The table below lists gap between filled and empty levels and maximum shift of a host atom for 16 point defects in crystals that contain fluorine, calculated with PBE in VASP 6.6.1.

| crystal | crystal structure | defect | gap between filled and empty levels (eV) | max. shift of a host atom (Å) |
|---|---|---|---|---|
| PbClF | P4/nmm | H interstitial, cell of 25 atoms | 0.00 | 0.490 |
| CsP4F13 | I-4 | F vacancy (site 3 of 4), cell of 35 atoms | 0.00 | 0.356 |
| KNiF3 | cubic perovskite | K vacancy, cell of 39 atoms | 0.00 | 0.065 |
| Na5LiF6 | P-3m1 | Na vacancy (site 3 of 3), cell of 35 atoms | 0.00 | 0.217 |
| Na2LiF3 | P-3m1 | Na vacancy, cell of 23 atoms | 0.00 | 0.153 |
| Sb2AsNF | C2/m | Sb vacancy (next to 3 N), cell of 29 atoms | 0.00 | 1.812 |
| AlF3 | ReO3 type | F interstitial, cell of 33 atoms | 0.00 | 0.034 |
| KBe2BO3F2 | R32 | Be vacancy, cell of 35 atoms | 0.03 | 0.397 |
| MnZnF4 | Cmmm | Mn vacancy, cell of 23 atoms | 0.49 | 0.297 |
| Cs3TeF | Pm-3m | Te vacancy, cell of 34 atoms | 0.50 | 0.099 |
| MgF2 | Imma | F interstitial, cell of 25 atoms | 0.63 | 0.939 |
| Li2HfF6 | P-31m | Hf-on-Li antisite, cell of 27 atoms | 0.74 | 0.931 |
| KH3F4 | R-3c | F vacancy (next to 3 H), cell of 31 atoms | 0.91 | 0.266 |
| RbMgF3 | cubic perovskite | Mg interstitial, cell of 36 atoms | 1.96 | 1.160 |
| CdSnF6 | R-3 | Sn-on-Cd antisite, cell of 32 atoms | 2.34 | 0.157 |
| Mg3ZnF8 | Pmmm | Zn-on-Mg antisite (site 2 of 3), cell of 36 atoms | 5.17 | 0.050 |

Averaged over the 3 crystals that contain magnesium, the gap between filled and empty levels is 2.59 eV. For the rest it is 0.39 eV. Sorting by gap between filled and empty levels does not bring the maximum shifts of a host atom into any recognisable order.